The volume per atom and net spin moment per atom of 6 crystals that contain ruthenium were calculated with rVV10 in the unnamed code and are tabulated below.

| crystal | structure | volume per atom (Å³) | net moment per atom (μB) |
|---|---|---|---|
| RuPBr | P-6m2 | 22.0 | 0.63 |
| Sr2HfRuO6 | P4/mmm | 13.5 | 0.21 |
| TiRuPb2O6 | P4/mmm | 12.7 | 0.10 |
| Ba2TiRuO6 | P4/mmm | 13.2 | 0.08 |
| Sr2TiRuO6 | P4/mmm | 12.4 | 0.07 |
| Ca2TiRuO6 | P4/mmm | 11.9 | 0.07 |

A larger volume per atom tends to go with a larger net spin moment per atom. Although the volume per atom of Ba2TiRuO6 is larger than that of TiRuPb2O6 (13.2 Å³ against 12.7 Å³), its net spin moment per atom is smaller (0.08 μB against 0.10 μB).